Calculations with PBE in GPAW give the density of states near the Fermi level, work function and maximum atomic spin moment of the 11 films with (0001) faces listed in the table below. All crystal structures were first relaxed with a different method, namely PBEsol, and then used in these calculations.

```
crystal,crystal structure,film,DOS within 0.2 eV of the Fermi level (states/eV per atom),work function (eV),max. spin moment of an atom (μB)
CrSn2(0001),–,"10 Å, Cr at the surface",0.79,4.1,3.151
CrMoSn4(0001),–,"10 Å, Mo at the surface",0.75,4.2,2.676
CrWSn4(0001),–,"10 Å, W at the surface",0.70,4.3,2.701
Mn3Sn(0001),P6_3/mmc,6.4 Å,1.20,4.4,2.349
Fe3Ge(0001),P6_3/mmc,6.2 Å,0.82,4.4,2.276
CoNi(0001),–,"8 Å, Ni at the surface",1.05,4.9,1.696
CoCu(0001),–,"8 Å, Cu at the surface",0.52,4.9,1.624
CoPd(0001),–,"8 Å, Pd at the surface",1.00,5.0,1.759
Co(0001),hcp,11.9 Å,0.82,5.0,1.748
NiPt2(0001),–,"13 Å, Pt at the surface",1.46,5.4,0.918
CoIr(0001),–,"8 Å, Ir at the surface",1.10,5.4,1.709
```

The largest maximum atomic spin moment in the table belongs to CrSn2(0001) (3.151 μB), the smallest to NiPt2(0001) (0.918 μB). A larger work function mostly goes together with a smaller maximum atomic spin moment in this table, although some crystals depart from this. Compare CoPd(0001) with CoNi(0001). The work function is 5.0 eV for CoPd(0001) and 4.9 eV for CoNi(0001), so that of CoPd(0001) is larger. Even so, the maximum atomic spin moment of CoPd(0001), 1.759 μB, is larger than that of CoNi(0001), 1.696 μB. Taking the 3 crystals that contain chromium on their own, we find a mean maximum atomic spin moment of 2.843 μB. For the remaining crystals the mean is 1.760 μB.